### Formation energy and lattice parameter a in crystals with the antifluorite structure

For 10 crystals with the antifluorite structure, formation energy and lattice parameter a were calculated with LDA, using CP2K 2026.2. The table gives the results. The formula alone gives the mean atomic mass. It is not an output of the calculations.

| crystal | formation energy (eV/atom) | mean atomic mass (u) | a (Å) |
|---|---|---|---|
| Hg2Ge | 0.1768 | 158 | 6.5069 |
| K2Te | -1.0554 | 69 | 7.9610 |
| Zn2Ge | 0.1251 | 68 | 5.8699 |
| Na2Te | -0.9162 | 58 | 7.1485 |
| Mg2Sn | -0.1923 | 56 | 6.7035 |
| Mg2Cd | -0.0012 | 54 | 6.6328 |
| Al2Cu | -0.2253 | 39 | 5.6753 |
| Mg2Zn | 0.0509 | 38 | 6.3593 |
| Mg2Ni | 0.1873 | 36 | 6.0395 |
| Mg2C | 0.6119 | 20 | 5.3939 |

Crystals with a higher formation energy mostly have a smaller lattice parameter a. The tendency does not always hold. For Hg2Ge, the formation energy is higher than for Al2Cu (0.1768 eV/atom against -0.2253 eV/atom), and still its lattice parameter a is larger (6.5069 Å against 5.6753 Å). The lattice parameter a ranges from 5.3939 Å for Mg2C to 7.9610 Å for K2Te.